# The Young's modulus and volume per atom of crystals of two elements

Using the unnamed code and r2SCAN, I worked out the Young's modulus and volume per atom of 12 crystals of two elements. The results are gathered in the table.

```
crystal,Young's modulus (GPa),volume per atom (Å³)
GePb (wurtzite),60,31.84
ThPb2 (P4/nmm),44,31.24
AgBr (zinc blende),7,30.45
Ge3Sn5 (P-43m),79,30.42
AlP (zinc blende),130,20.55
OsAs2 (Pnnm),322,17.06
Ta3Si (Pm-3n),219,16.56
Zn3Au (Cu3Au type),68,14.82
ZrC (rock salt),413,13.07
W2N (P-31m),348,12.26
CoGe (CsCl type),106,12.15
Sc2O3 (Pnma),213,10.32
```

The largest volume per atom in the table belongs to GePb, at 31.84 Å³, and the smallest to Sc2O3, at 10.32 Å³. Crystals with a larger volume per atom mostly turn out to have a lower Young's modulus. The rule does not hold for OsAs2 compared with CoGe. Its volume per atom is larger (17.06 Å³ versus 12.15 Å³), but its Young's modulus is higher (322 GPa versus 106 GPa). Nearly equal volumes per atom need not mean similar Young's moduli. W2N has 12.26 Å³ and 348 GPa, CoGe has 12.15 Å³ and 106 GPa.